Table of ionisation energy and band gap for films with (001) faces

For 7 films with (001) faces, the table gives the ionisation energy and band gap as we calculate them with optB88-vdW, using SIESTA. These calculations start from structures that we relax beforehand with PBE.

| crystal | crystal structure | film | ionisation energy (eV) | band gap (eV) |
|---|---|---|---|---|
| BaWO4(001) | I4_1/a | 6.5 Å | 6.709 | 4.5 |
| Cs2KI3(001) | – | 11 Å, Cs at the surface | 4.804 | 4.3 |
| KI(001) | – | 11 Å, K at the surface | 5.527 | 4.1 |
| ZrGeO4(001) | I4_1/a | 8.0 Å | 7.556 | 3.5 |
| KNa2I3(001) | – | 11 Å, Na at the surface | 5.972 | 3.5 |
| HfTiO4(001) | C2/m | 19.5 Å | 8.359 | 3.0 |
| ZnSnO3(001) | C2/m | 6.0 Å | 7.664 | 1.8 |

The band gap is largest for BaWO4(001), at 4.5 eV, and smallest for ZnSnO3(001), at 1.8 eV. Crystals with a higher ionisation energy mostly have a smaller band gap. The tendency does not hold for BaWO4(001) and KI(001). Although BaWO4(001) has the higher ionisation energy of the two, 6.709 eV against 5.527 eV, its band gap of 4.5 eV is larger than the 4.1 eV of KI(001). The ionisation energy of ZrGeO4(001) is 7.556 eV and that of ZnSnO3(001) is 7.664 eV, almost the same, yet the band gap differs clearly, 3.5 eV against 1.8 eV.